This table holds calculated density, band gap and mean nearest-neighbour distance for 9 crystals of space group P-4m2. The method was r2SCAN, and the program was the unnamed code. The mean atomic mass is not a calculated result. It follows from the formula.

\begin{tabular}{lrrrr}
\hline
crystal & mean atomic mass (u) & density (g/cm³) & band gap (eV) & mean nearest-neighbour distance (Å) \\
\hline
Cs3RbPt2Cl12 & 72.2 & 4.0 & 2.3 & 2.62 \\
RhIrMo6 & 108.9 & 11.8 & 0.0 & 2.55 \\
ZnCdSe2 & 83.9 & 5.4 & 1.3 & 2.52 \\
V2Fe2BiSb & 90.7 & 9.2 & 0.6 & 2.51 \\
LaTaO4 & 64.0 & 8.5 & 2.4 & 2.16 \\
ZrTaC2 & 74.0 & 8.1 & 0.0 & 2.11 \\
YTaO4 & 55.6 & 8.1 & 2.9 & 2.10 \\
ScTaO4 & 48.3 & 7.6 & 3.1 & 2.01 \\
NbSiC2 & 36.3 & 4.9 & 0.0 & 1.97 \\
\hline
\end{tabular}

A higher mean atomic mass usually goes with a larger mean nearest-neighbour distance in this table. Not all pairs follow the trend. V2Fe2BiSb has a higher mean atomic mass than Cs3RbPt2Cl12 (90.7 u vs. 72.2 u). Its mean nearest-neighbour distance is smaller, though: 2.51 Å vs. 2.62 Å. The mean nearest-neighbour distance is largest for Cs3RbPt2Cl12 and smallest for NbSiC2. The two values are 2.62 Å and 1.97 Å.